Table of change in volume per atom and distance to the site's neighbours for point defects in crystals that contain arsenic

For 17 point defects in crystals that contain arsenic we calculated change in volume per atom and distance to the site's neighbours with GFN1-xTB, using tblite, and collected the results in the table.

```
crystal     crystal structure                                                               defect  change in volume (%)  mean distance to neighbours (Å)
Al2GaAs3                 P3m1                                           In-doped, cell of 48 atoms                   0.3                             2.63
Al3Ga4As7                 R3m                                           Sn-doped, cell of 42 atoms                   1.5                             2.60
AlGa2As3                I-4m2  Si-doped, −1.2% biaxial strain in the (001) plane, cell of 30 atoms                   0.6                             2.35
GaAs              zinc blende                                           Be-doped, cell of 54 atoms                  −2.1                             2.36
In2AsP                  P-4m2                                           Sb-doped, cell of 32 atoms                   1.2                             2.78
Ga2In3As5               I-4m2                                                               20% Te                   7.1                             2.88
Ga8SbAs7                  R3m                                           Pb-doped, cell of 48 atoms                   1.6                             2.79
Ga2AsP                    R3m                                                               25% Si                   2.3                             2.52
BAs               zinc blende                                                             6.25% Te                   1.5                             2.22
Al4AsP3                 P-4m2                    12.5% Ge, +1.5% biaxial strain in the (001) plane                   0.8                             2.60
AlInAsP                  P3m1                                           Te-doped, cell of 36 atoms                   1.2                             2.79
InAs              zinc blende                                                               3.7% B                  −2.9                             2.10
Al5As3P2                I-4m2                                           Ge-doped, cell of 30 atoms                   1.2                             2.61
Ga3AlAs4                 Amm2                                            P-doped, cell of 32 atoms                  −0.5                             2.44
AlAs                 wurtzite                                                             5.56% Pb                   2.2                             2.80
GaAlAs2                    Cm                                           Mg-doped, cell of 24 atoms                   0.6                             2.50
Al5GaAs2P4                 Cm                                                                25% C                  −7.2                             2.12
```

Of all entries, Ga2In3As5 with 20% Te has the largest change in volume per atom (7.1 %) and Al5GaAs2P4 with 25% C the smallest change in volume per atom (−7.2 %). Crystals with a larger distance to the site's neighbours mostly have a larger change in volume per atom as well. Compare In-doped Al2GaAs3 with BAs with 6.25% Te. With 2.63 Å, In-doped Al2GaAs3 has a larger distance to the site's neighbours than BAs with 6.25% Te (2.22 Å), and still its change in volume per atom of 0.3 % is smaller than that of BAs with 6.25% Te, which is 1.5 %. Likewise, Te-doped AlInAsP has a larger distance to the site's neighbours than Ga2AsP with 25% Si (2.79 Å and 2.52 Å), but the change in volume per atom of Te-doped AlInAsP is smaller, at 1.2 % for Te-doped AlInAsP against 2.3 % for Ga2AsP with 25% Si.